Calculated change in volume per atom and distance to the site's neighbours of point defects in crystals that contain antimony

The table lists the change in volume per atom and distance to the site's neighbours of 19 point defects in crystals that contain antimony. All values were calculated with PBEsol in VASP.

<table>
<tr><th>crystal</th><th>crystal structure</th><th>defect</th><th>change in volume (%)</th><th>mean distance to neighbours (Å)</th></tr>
<tr><td>Mo3Sb7</td><td>Im-3m</td><td>7.14% Cd</td><td>-0.371</td><td>3.0481</td></tr>
<tr><td>Sb</td><td>C2/m</td><td>6.25% Ge, +0.75% biaxial strain in the (11-20) plane</td><td>-1.945</td><td>3.0168</td></tr>
<tr><td>InSb</td><td>I-4m2</td><td>12.5% Hg, −1% biaxial strain in the (001) plane</td><td>-0.294</td><td>3.0152</td></tr>
<tr><td>Ag3Sb</td><td>Pmm2</td><td>4.17% Mg</td><td>0.512</td><td>3.0031</td></tr>
<tr><td>Y2CoAgSb2</td><td>R3m</td><td>25% Pt</td><td>-0.405</td><td>2.8219</td></tr>
<tr><td>MnAuSb</td><td>half-Heusler</td><td>Cr-doped, cell of 24 atoms</td><td>0.166</td><td>2.7857</td></tr>
<tr><td>In4SbAs3</td><td>Amm2</td><td>8.33% Sn</td><td>1.210</td><td>2.7843</td></tr>
<tr><td>Ga3In3Sb2As4</td><td>P3m1</td><td>Te-doped, cell of 36 atoms</td><td>0.850</td><td>2.7389</td></tr>
<tr><td>WMoSb2P2</td><td>Cm</td><td>12.5% Te</td><td>0.265</td><td>2.7092</td></tr>
<tr><td>Ga2InSb2As</td><td>P3m1</td><td>Se-doped, cell of 24 atoms</td><td>1.486</td><td>2.7026</td></tr>
<tr><td>AlGa4InSb6</td><td>P3m1</td><td>Si-doped, cell of 36 atoms</td><td>0.347</td><td>2.6506</td></tr>
<tr><td>Al2Ga3InSb6</td><td>P3m1</td><td>Zn-doped, cell of 36 atoms</td><td>-0.796</td><td>2.6156</td></tr>
<tr><td>Ga6InSb7</td><td>Imm2</td><td>7.14% Se</td><td>-0.110</td><td>2.6100</td></tr>
<tr><td>Al4SbP3</td><td>P-43m</td><td>Sn-doped, cell of 32 atoms</td><td>0.119</td><td>2.5657</td></tr>
<tr><td>HgGeSb2</td><td>R3m</td><td>25% Si</td><td>-8.963</td><td>2.5195</td></tr>
<tr><td>Al4Ga3Sb3As4</td><td>R3m</td><td>Zn-doped, cell of 42 atoms</td><td>-0.397</td><td>2.5154</td></tr>
<tr><td>Al5GaSbAs3P2</td><td>Cm</td><td>10% Zn</td><td>-0.824</td><td>2.4832</td></tr>
<tr><td>Cu3SbSe4</td><td>I-42m</td><td>Zn-doped, cell of 32 atoms</td><td>1.113</td><td>2.4554</td></tr>
<tr><td>LiZn3SbO6</td><td>R-3c</td><td>Cd-doped, cell of 44 atoms</td><td>3.237</td><td>2.3236</td></tr>
</table>

Sorting by the distance to the site's neighbours does not sort the change in volume per atom in any clear way.